## Crystals of space group R3 and their calculated formation energy and effective electron mass

The table lists the formation energy and effective electron mass of 14 crystals of space group R3, as calculated with PBE in Quantum ESPRESSO 7.5.

```
crystal    formation energy (eV/atom)  electron mass (mₑ)
LiNb2AgO6                     -2.1759               2.004
MgZnSi2O6                     -2.4088               0.377
Hf2AgSbO6                     -2.3249               1.223
KNaBi2O6                      -1.1478               0.420
NaLiNb2S6                     -0.9144               0.606
Lu2ScAlO6                     -3.3948               0.757
Hf3Ge3N8                      -0.6412               0.311
AlGa2InS6                     -0.6226               0.095
Li2NbSbO6                     -2.0840               0.721
Li2NbPO6                      -2.2480               1.636
Zn2GeSnO6                     -1.4697               0.185
KLiNbBiO6                     -1.7701               0.467
KNaNb2O6                      -2.5160               0.890
MgZn5O6                       -1.6220               0.191
```

The formation energy ranges from -3.3948 eV/atom for Lu2ScAlO6 to -0.6226 eV/atom for AlGa2InS6. The table shows a tendency for the effective electron mass to be smaller in crystals whose formation energy is higher.

The tendency does not hold for every pair. For LiNb2AgO6, the formation energy is higher than for Lu2ScAlO6 (-2.1759 eV/atom and -3.3948 eV/atom), but the effective electron mass is larger (2.004 mₑ and 0.757 mₑ). Among the crystals listed, 11 contain oxygen. Their mean formation energy is -2.1056 eV/atom, compared with -0.7261 eV/atom for the rest.